The following table summarises calculated density, formation energy and volume per atom for 11 crystals that contain phosphorus, obtained with AM05 in VASP. Unlike the other columns, the mean atomic mass does not come from the calculations. It is fixed by the formula of each crystal.

```
crystal	density (g/cm³)	mean atomic mass (u)	formation energy (eV/atom)	volume per atom (Å³)
SrPbPBr (Pmm2)	4.042	101	-0.7580	41.66
CaPbPBr (Pmm2)	3.854	90	-0.7500	38.58
Ga2AsP (P-4m2)	4.755	61	-0.3621	21.42
NbAlPC (P3m1)	4.280	41	-0.0559	15.80
CaZnPI (R3m)	3.940	66	-0.9153	27.74
NbP (NiAs type)	6.684	62	-1.0501	15.39
Ca3Ag3AsP2 (P-62m)	5.450	65	-0.7862	19.66
Ga2In4As3P3 (P3m1)	5.058	76	-0.2306	25.07
Ta2AsP (Cm)	12.020	117	-0.8085	16.16
Al3Sb2P (Imm2)	3.766	59	-0.1920	26.12
NbPSe4 (Cmmm)	5.388	73	-0.1789	22.59
```

Sorting the crystals by density reveals a general tendency for the volume per atom to be smaller where the density is higher. Comparing SrPbPBr with Al3Sb2P shows a departure from the tendency: SrPbPBr has the higher density (4.042 g/cm³ versus 3.766 g/cm³) but the larger volume per atom (41.66 Å³ versus 26.12 Å³). The higher density of SrPbPBr compared with Al3Sb2P comes from its heavier atoms, with a mean atomic mass of 101 u against 59 u. This outweighs the larger volume per atom of SrPbPBr, since density is mean atomic mass divided by volume per atom. For the 3 crystals that contain niobium, the volume per atom averages 17.93 Å³. The remaining entries average 27.05 Å³.